Below are the product of resistivity and mean free path, c-axis Drude plasma energy, elastic constant C44 and elastic constant C12 of 10 crystals of three elements. All values come from PBEsol calculations run in VASP.

| crystal | resistivity × mean free path (×10⁻¹⁶ Ω m²) | c-axis Drude plasma energy (eV) | C44 (GPa) | C12 (GPa) |
|---|---|---|---|---|
| InAg2Au (P3m1) | 12.74 | 7.313 | 28.92 | 94 |
| CaNi2As2 (I4/mmm) | 12.01 | 5.806 | 46.47 | 38 |
| AlCuIr (P3m1) | 10.29 | 4.963 | 62.09 | 132 |
| LaRu2P2 (I4/mmm) | 13.43 | 5.702 | 65.25 | 123 |
| Ti2RuMo (P4/mmm) | 6.75 | 6.386 | 75.27 | 158 |
| TiWN (P4/nmm) | 7.87 | 2.349 | 82.59 | 228 |
| InNi2Cu (P4/mmm) | 15.41 | 5.478 | 105.08 | 121 |
| MgPt2W (P4/mmm) | 9.73 | 5.125 | 109.24 | 50 |
| Zr2HfC3 (I4/mmm) | 33.46 | 3.069 | 159.87 | 149 |
| AlIrMo2 (P4/mmm) | 16.61 | 2.126 | 168.88 | 108 |

The elastic constant C44 is highest for AlIrMo2 (168.88 GPa) and lowest for InAg2Au (28.92 GPa). Broadly speaking, the crystals whose c-axis Drude plasma energy is higher are the ones whose elastic constant C44 is lower. For Ti2RuMo against AlCuIr it works the other way: the higher c-axis Drude plasma energy belongs to Ti2RuMo (6.386 eV against 4.963 eV), but the elastic constant C44 of Ti2RuMo is higher (75.27 GPa against 62.09 GPa).